Band gap, ionisation energy and electron affinity of films that contain germanium from calculation

Here we gather the calculated band gap, ionisation energy and electron affinity of 10 films that contain germanium. Every value was obtained with SCAN using VASP. The structures used here were not relaxed with the same method but had been relaxed beforehand with r2SCAN.

```json
[
  {"crystal": "GeSiC2(100)", "crystal structure": "P-4m2", "film": "4.7 Å, H-capped", "band gap (eV)": 3.049, "ionisation energy (eV)": 5.063, "electron affinity (eV)": 2.0},
  {"crystal": "Si3Ge(110)", "crystal structure": "Pmma", "film": "4.1 Å, H-capped", "band gap (eV)": 2.908, "ionisation energy (eV)": 5.935, "electron affinity (eV)": 3.0},
  {"crystal": "MgGeO2(001)", "crystal structure": "Pnma", "film": "15.1 Å", "band gap (eV)": 1.784, "ionisation energy (eV)": 5.465, "electron affinity (eV)": 3.7},
  {"crystal": "Ge2Sb2Te5(010)", "crystal structure": "Cm", "film": "12.0 Å", "band gap (eV)": 0.487, "ionisation energy (eV)": 4.626, "electron affinity (eV)": 4.1},
  {"crystal": "Al2SiGeO7(010)", "crystal structure": "Cm", "film": "3.9 Å", "band gap (eV)": 1.736, "ionisation energy (eV)": 5.984, "electron affinity (eV)": 4.2},
  {"crystal": "Al2Ge2O7(001)", "crystal structure": "C2/c", "film": "9.1 Å", "band gap (eV)": 4.026, "ionisation energy (eV)": 8.305, "electron affinity (eV)": 4.3},
  {"crystal": "HfGeO4(10-10)", "crystal structure": "P6_3mc", "film": "5.2 Å", "band gap (eV)": 1.488, "ionisation energy (eV)": 5.923, "electron affinity (eV)": 4.4},
  {"crystal": "GeO2(0001)", "crystal structure": "P3_221", "film": "11.4 Å", "band gap (eV)": 4.100, "ionisation energy (eV)": 8.724, "electron affinity (eV)": 4.6},
  {"crystal": "ZrSiGe2O8(010)", "crystal structure": "Cmmm", "film": "9.6 Å", "band gap (eV)": 2.372, "ionisation energy (eV)": 7.179, "electron affinity (eV)": 4.8},
  {"crystal": "SiGeO4(001)", "crystal structure": "C2", "film": "19.0 Å", "band gap (eV)": 3.610, "ionisation energy (eV)": 8.427, "electron affinity (eV)": 4.8}
]
```

Crystals with a higher ionisation energy tend to have a larger band gap as well, although this is a tendency rather than a strict rule. A counterexample is provided by Al2SiGeO7(010), whose ionisation energy of 5.984 eV is higher than the 5.063 eV of GeSiC2(100), while its band gap (1.736 eV) is nevertheless smaller than the 3.049 eV of GeSiC2(100). GeO2(0001) stands out with a band gap of 4.100 eV, the largest in the table, while the band gap of Ge2Sb2Te5(010), at 0.487 eV, is the smallest.